Table of band gaps for crystals that contain oxygen

The following table gives band gaps for 10 crystals that contain oxygen, as calculated by CP2K 2026.2 at the PBE level. Crystal structures were relaxed with PBEsol before these calculations. Mean atomic masses are obtained from the formulas and are independent of the calculations.

```
crystal            mean atomic mass (u)  band gap (eV)
La2AlRuO6 (Fm-3m)                  50.2          0.000
Ga2SnO4 (Ama2)                     46.0          2.986
Zr2HfNbO8 (P-4m2)                  48.5          0.000
Zr3SiO8 (C2/m)                     35.8          2.405
SiO2 (Pccn)                        20.0          5.611
ScAuSn2O6 (Pmm2)                   57.5          0.590
La2ReO5 (P4/n)                     68.0          0.828
KNaTiO3 (C2/c)                     26.3          3.707
BiVO4 (P4/nbm)                     54.0          1.279
LaNbO4 (C2/c)                      49.3          3.580
```

A higher mean atomic mass mostly goes with a smaller band gap. BiVO4 and Zr2HfNbO8 do not follow this tendency. The mean atomic mass of BiVO4 is higher (54.0 u vs. 48.5 u), yet its band gap is larger than that of Zr2HfNbO8 (1.279 eV vs. 0.000 eV). Another case: La2ReO5 has a higher mean atomic mass than La2AlRuO6 (68.0 u vs. 50.2 u), while the band gap of La2ReO5 (0.828 eV) is larger than that of La2AlRuO6 (0.000 eV). For La2AlRuO6 and LaNbO4, mean atomic mass is nearly the same, 50.2 u and 49.3 u. Band gap, at 0.000 eV and 3.580 eV, is clearly different.